Computed values for crystals that contain antimony: formation energy, density and mean nearest-neighbour distance

For 7 crystals that contain antimony, the formation energy, density and mean nearest-neighbour distance were calculated with PET-MAD-S 1.6, using UPET 0.3.1, and are collected in the table below. Note on the mass column: these values follow from the formulas and are not calculated results.

| crystal | structure | mean atomic mass (u) | formation energy (eV/atom) | density (g/cm³) | mean nearest-neighbour distance (Å) |
|---|---|---|---|---|---|
| GaInSbAs | Pmn2_1 | 95.3 | -0.28 | 5.6 | 2.56 |
| In4Sb2AsP | Pm | 101.1 | -0.28 | 5.5 | 2.65 |
| GaIn3Sb3P | Amm2 | 101.3 | -0.25 | 5.4 | 2.61 |
| AlIn5SbAs3PN | P1 | 82.7 | -0.27 | 5.4 | 2.37 |
| Ga3Sb2P | P3m1 | 80.6 | -0.26 | 5.2 | 2.51 |
| AlGa4Sb4P | Cm | 82.4 | -0.26 | 5.1 | 2.55 |
| Al5SbP4 | Imm2 | 38.1 | -0.60 | 2.9 | 2.40 |

There is a general trend in the table. When the mean nearest-neighbour distance is larger, the mean atomic mass is in most cases higher as well. The trend does not hold for Ga3Sb2P and AlIn5SbAs3PN. Although Ga3Sb2P has the larger mean nearest-neighbour distance, 2.51 Å compared with 2.37 Å, its mean atomic mass of 80.6 u is lower than that of AlIn5SbAs3PN, 82.7 u.